I ran PBE calculations in the unnamed plane-wave code for 13 crystals that contain cobalt, and the table gives the resulting density and volume per atom.

```
crystal        structure  density (g/cm³)  volume per atom (Å³)
Na3CoMo            Pm-3m              1.9                  39.9
Na4MgCo2O6            P1              3.2                  13.2
CoNi3Si8           Pm-3m              4.8                  13.2
CoSbH4            P6/mmm              5.3                   9.6
CoO          zinc blende              5.5                  11.4
Al6FeCo5          P4/mmm              6.1                  11.6
Mn2Co       antifluorite              7.0                  13.4
Co2Si             P4/nmm              7.1                  11.4
Al4CoRu3           Im-3m              7.4                  13.1
CoRu3Si4          P4/mmm              8.0                  12.3
Fe3Co2          P6_3/mmc              8.2                  11.6
Co5W              P4/mmm             11.3                  11.7
CoW2            P6_3/mmc             16.2                  14.5
```

At the upper end of the volume per atom values is Na3CoMo with 39.9 Å³. At the lower end is CoSbH4 with 9.6 Å³. Within this table, knowing the volume per atom of a crystal tells one little about its density. The density follows directly from two quantities, the mean atomic mass and the volume per atom: it is their ratio, and with u and Å³ as units a factor of 1.6605 converts it to g/cm³.